Crystals of space group R-3m that contain selenium: minimum direct gaps

We calculated minimum direct gaps for 7 crystals of space group R-3m that contain selenium. The runs used r2SCAN+rVV10 in VASP 6.6.1. Results are in the table. All geometries come from a prior relaxation with PBE+D3(BJ). Note on the mass column: it is taken from the formula and was not calculated.

```json
[
  {"crystal": "Sc2Se3", "mean atomic mass (u)": 65.4, "minimum direct gap (eV)": 2.06},
  {"crystal": "Y2Se3", "mean atomic mass (u)": 82.9, "minimum direct gap (eV)": 2.48},
  {"crystal": "La2Se3", "mean atomic mass (u)": 102.9, "minimum direct gap (eV)": 2.41},
  {"crystal": "Sb2TeSe2", "mean atomic mass (u)": 105.8, "minimum direct gap (eV)": 0.30},
  {"crystal": "Bi2Se2S", "mean atomic mass (u)": 121.6, "minimum direct gap (eV)": 0.36},
  {"crystal": "Bi2Se3", "mean atomic mass (u)": 131.0, "minimum direct gap (eV)": 0.39},
  {"crystal": "Bi2Te2Se", "mean atomic mass (u)": 150.4, "minimum direct gap (eV)": 0.25}
]
```

Y2Se3 has the largest minimum direct gap in the table, at 2.48 eV. Bi2Te2Se has the smallest, at 0.25 eV. Crystals with a larger minimum direct gap mostly have a lower mean atomic mass.

Compare Bi2Se3 and Sb2TeSe2. Minimum direct gap: 0.39 eV and 0.30 eV. Mean atomic mass: 131.0 u and 105.8 u. So Bi2Se3 has the larger minimum direct gap but the higher mean atomic mass. For crystals that contain bismuth (3 of them), the average minimum direct gap is 0.33 eV. For the others it is 1.81 eV. Moving down the group in Sc2Se3 2.06 eV, Y2Se3 2.48 eV, La2Se3 2.41 eV, the minimum direct gap shows no steady trend.